**Calculated values of band gap and ionisation energy across films with (11-20) faces that contain germanium**

We report the band gap and ionisation energy of 8 films with (11-20) faces that contain germanium. Every value results from a calculation with HSE06 in VASP 6.6.1. The crystal structures come from a prior relaxation with PBEsol.

```
crystal	crystal structure	film	band gap (eV)	ionisation energy (eV)
Ge2SnTe2Se(11-20)	P3m1	8.3 Å	0.989	4.93
Ge2TeSe(11-20)	R3m	10.1 Å	0.941	5.03
SiGe(11-20)	P3m1	5.9 Å, H-capped	2.189	5.16
Si3Ge2Sn(11-20)	P3m1	6.0 Å, H-capped	2.120	5.17
Si2GeSn(11-20)	R3m	4.1 Å, H-capped	2.777	5.42
SiGe3(11-20)	P3m1	5.9 Å, H-capped	2.712	5.46
MgGeN2(11-20)	P3m1	11.2 Å	1.857	5.53
Ge(11-20)	P6_3/mmc	4.0 Å, H-capped	3.491	5.86
```

A higher ionisation energy mostly goes with a larger band gap in this set. The trend does not hold for MgGeN2(11-20) and SiGe(11-20). Although the ionisation energy of MgGeN2(11-20) is higher (5.53 eV against 5.16 eV), its band gap is smaller (1.857 eV against 2.189 eV).